Calculated density and mean nearest-neighbour distance of crystals of space group Cmmm

The table below lists the density and mean nearest-neighbour distance of 11 crystals of space group Cmmm, as calculated with SevenNet-l3i5 in SevenNet. No calculation is needed for the mean atomic mass, since it follows from the formula alone.

```
crystal	density (g/cm³)	mean nearest-neighbour distance (Å)	mean atomic mass (u)
LaZnPt4	14.48	2.732	164
ZrHf3O8	9.48	2.199	63
ZrHf3Se8	7.48	2.812	105
ZrHf3S8	6.07	2.652	74
MgCdSn2Se4	5.74	2.886	86
W2SO9	5.51	1.790	45
VGaO4	4.97	1.904	31
Sc4TeSeO4	4.63	2.333	45
SrCaTi2O6	4.45	2.085	32
MgZnF4	3.90	2.024	28
Ca3CdF8	3.82	2.385	32
```

Looking at the density column, LaZnPt4 stands at the top with 14.48 g/cm³, whereas Ca3CdF8, at 3.82 g/cm³, has the lowest density of the table. As a broad tendency, the crystals with a higher density are also the ones with a higher mean atomic mass, though not in every case. One exception is ZrHf3O8 compared with MgCdSn2Se4. Although the density of ZrHf3O8 is higher, at 9.48 g/cm³ against 5.74 g/cm³, its mean atomic mass of 63 u is lower than the 86 u of MgCdSn2Se4. The atoms of MgCdSn2Se4 are heavier than those of ZrHf3O8, yet MgCdSn2Se4 is less dense. The reason lies in the volume, since each atom occupies 25.0 Å³ in MgCdSn2Se4 and only 11.0 Å³ in ZrHf3O8, and density follows from mass divided by volume per atom. With one element stepping down its group through ZrHf3O8 9.48 g/cm³, ZrHf3S8 6.07 g/cm³, ZrHf3Se8 7.48 g/cm³, the density follows no single direction.